Listed below are the maximum shift of a host atom, defect formation energy and outward shift of the neighbours of 16 silicon vacancies. All values were obtained from calculations with PBEsol in VASP 6.6.1.

```
crystal	crystal structure	defect	max. shift of a host atom (Å)	defect formation energy (eV)	mean outward shift of neighbours (Å)
Ta3Ni2Si	Fd-3m	Si vacancy, cell of 23 atoms	0.057	4.06	0.0
NiSi2	I4/mmm	Si vacancy, −0.75% biaxial strain in the (001) plane, cell of 23 atoms	0.068	0.32	0.0
YSi2	P6/mmm	Si vacancy, cell of 23 atoms	0.172	-1.33	-0.2
SiC	zinc blende	Si vacancy, cell of 53 atoms	0.176	7.17	0.2
Hf2PtIrSi2	Pmc2_1	Si vacancy (site 2 of 2), cell of 23 atoms	0.205	3.16	-0.1
Si5SnC6	P3m1	Si vacancy (site 3 of 5), cell of 47 atoms	0.290	6.92	0.3
Si5GeSnC5	P3m1	Si vacancy (site 4 of 5), cell of 35 atoms	0.346	6.63	0.2
Si2Sn	I4/mmm	Si vacancy, cell of 26 atoms	0.369	0.62	0.3
Si7C	P-4m2	Si vacancy (site 1 of 4), cell of 31 atoms	0.397	2.59	-0.3
Si7Sn	P3m1	Si vacancy (site 7 of 7), cell of 31 atoms	0.402	3.07	-0.1
Si5Ge4Sn3	P3m1	Si vacancy (site 4 of 5), cell of 35 atoms	0.435	2.79	-0.2
YTaSi2O8	I-4m2	Si vacancy (site 2 of 2), cell of 35 atoms	0.516	10.99	-0.3
Si	Cmcm	Si vacancy (site 2 of 2), +1% biaxial strain in the (11-20) plane, cell of 31 atoms	0.703	3.00	0.4
TiSi2O6	C222	Si vacancy, cell of 35 atoms	1.210	13.17	-0.3
Si11Sn	Cm	Si vacancy (site 10 of 11), cell of 23 atoms	1.653	2.25	-0.4
Si5GeC4	Cm	Si vacancy (site 5 of 5), cell of 29 atoms	1.850	0.28	0.0
```

The defect formation energy and the outward shift of the neighbours do not appear to be related in any clear way here.

For the defect energies, neutral defects were assumed, and atoms were taken as exchanged with the pure elements.